**Films with (110) faces: mean nearest-neighbour distance and surface energy**

Calculations with PET-OMat-S in UPET provide the mean nearest-neighbour distance and surface energy of 16 films with (110) faces, which are given in the table below.

```
crystal       crystal structure    film  mean nearest-neighbour distance (Å)  surface energy (J/m²)
MoC(110)            zinc blende  11.5 Å                               1.9889                  1.500
YScN2(110)               P4/mmm  16.6 Å                               2.2940                  0.928
NiPdSi2(110)               P4mm   4.6 Å                               2.3582                  0.746
Fe3Ni2(110)                C2/m   7.5 Å                               2.3609                  2.455
WP(110)                  I4_1md   6.8 Å                               2.3820                  1.876
Al2CoNi(110)             P4/mmm   6.0 Å                               2.4429                  1.771
AlNi(110)             CsCl type   6.1 Å                               2.4572                  1.538
Cu(110)                     fcc   7.6 Å                               2.4878                  1.700
InP(110)            zinc blende  10.4 Å                               2.5620                  0.585
CoPt(110)                P4/mmm   7.6 Å                               2.5750                  2.176
IrMo(110)                  Pmma   8.2 Å                               2.6229                  2.900
Ti2AlCu(110)               Pmmm   9.2 Å                               2.6286                  1.618
FePt(110)                P4/mmm   7.6 Å                               2.6314                  2.214
Li2AlAg(110)              F-43m   8.8 Å                               2.6442                  0.834
ZrGeTe4(110)             Cmc2_1   7.7 Å                               2.7361                  0.486
TaW(110)              CsCl type  11.5 Å                               2.7551                  2.788
```

Sorting the crystals by surface energy gives no recognizable order in the mean nearest-neighbour distance. The mean nearest-neighbour distance is largest for TaW(110), at 2.7551 Å, and smallest for MoC(110), at 1.9889 Å.